### Volume per atom, formation energy and density for a set of crystals that contain niobium

The following 11 crystals that contain niobium were calculated with PBEsol in VASP 6.6.1, and the table gives their volume per atom, formation energy and density. The mean atomic mass is not a calculated quantity. It follows directly from the chemical formula.

| crystal | structure | mean atomic mass (u) | volume per atom (Å³) | formation energy (eV/atom) | density (g/cm³) |
|---|---|---|---|---|---|
| TaNbC | P31m | 95 | 13.669 | -0.5925 | 11.6 |
| NbV5Pt2 | P-4m2 | 92 | 14.054 | -0.4176 | 10.9 |
| TaNbCo4 | P-6m2 | 85 | 12.184 | -0.2277 | 11.6 |
| Hf2TaNbC4 | C2/m | 85 | 11.534 | -0.8804 | 12.2 |
| HfNbN2 | Cm | 75 | 10.922 | -1.6198 | 11.4 |
| TaNb2C3 | C2/m | 67 | 10.970 | -0.5524 | 10.2 |
| NbSnC2 | P-4m2 | 59 | 15.130 | 0.5948 | 6.5 |
| Hf2NbGeO8 | C2/m | 54 | 10.244 | -2.7499 | 8.8 |
| NbSi2 | fluorite | 50 | 17.813 | 0.3126 | 4.6 |
| Ti2Nb3N5 | C2/m | 44 | 10.024 | -1.5240 | 7.4 |
| NbVO4 | C2/c | 35 | 9.776 | -2.5521 | 5.9 |

NbSi2 has the largest volume per atom in this set (17.813 Å³). The smallest value is that of NbVO4 (9.776 Å³). There is a tendency for the formation energy to be higher in crystals whose volume per atom is larger, with some exceptions. The tendency does not hold for TaNbC compared with TaNbCo4. With a larger volume per atom (13.669 Å³, against 12.184 Å³ for TaNbCo4), TaNbC has a lower formation energy, -0.5925 eV/atom against -0.2277 eV/atom.